Calculated longitudinal speed of sound, effective electron mass and Young's modulus of crystals of four elements

The following values of longitudinal speed of sound, effective electron mass and Young's modulus were obtained from r2SCAN calculations in GPAW for 16 crystals of four elements.

```
crystal              longitudinal speed of sound (km/s)  electron mass (mₑ)  Young's modulus (GPa)
Cd4Te2SeS (Pm)                                      3.5                 0.1                     41
AlGaInAs3 (P3m1)                                    4.9                 0.1                     97
Cs2NaYCl6 (Fm-3m)                                   3.5                 1.5                     32
LiGa3As2Se2 (P-4m2)                                 4.4                 0.1                     73
Cd4TeSeS2 (Pm)                                      3.7                 0.1                     44
CdAg2SiS4 (I-42m)                                   4.4                 0.2                     46
ZnCdHgTe3 (P3m1)                                    3.2                 0.1                     44
ZnAlSbSe (R3m)                                      4.6                 0.1                     77
Cs8TeSeS2 (C2/m)                                    2.3                 0.3                     13
ZnIn2Se2S2 (Cmm2)                                   3.9                 0.2                     58
AlCd2AgS4 (I-42m)                                   4.5                 0.2                     51
Cd3TeSeS (P3m1)                                     3.6                 0.1                     42
Cs2AgBiBr6 (Fm-3m)                                  2.8                 0.3                     26
Ga2TeSeS (Cc)                                       3.5                 0.4                     50
Al3GaSb2As2 (Pm)                                    5.1                 0.1                     94
Mg2SiGeAs4 (I-4)                                    5.2                 0.5                     79
```

The highest longitudinal speed of sound in the table belongs to Mg2SiGeAs4, at 5.2 km/s, and the lowest to Cs8TeSeS2, at 2.3 km/s. As a general tendency, the Young's modulus is higher where the longitudinal speed of sound is higher. One exception concerns Cd4TeSeS2 and Ga2TeSeS. The longitudinal speed of sound is higher for Cd4TeSeS2 (3.7 km/s) than for Ga2TeSeS (3.5 km/s), while the Young's modulus of Cd4TeSeS2, at 44 GPa, is lower than that of Ga2TeSeS, at 50 GPa. The tendency is also not followed by Cd4Te2SeS relative to ZnCdHgTe3. At 3.5 km/s, the longitudinal speed of sound of Cd4Te2SeS is higher than that of ZnCdHgTe3 (3.2 km/s), whereas the Young's modulus of Cd4Te2SeS, at 41 GPa, is lower than that of ZnCdHgTe3, at 44 GPa. For the 3 crystals that contain caesium, the longitudinal speed of sound averages 2.9 km/s. The other crystals average 4.2 km/s.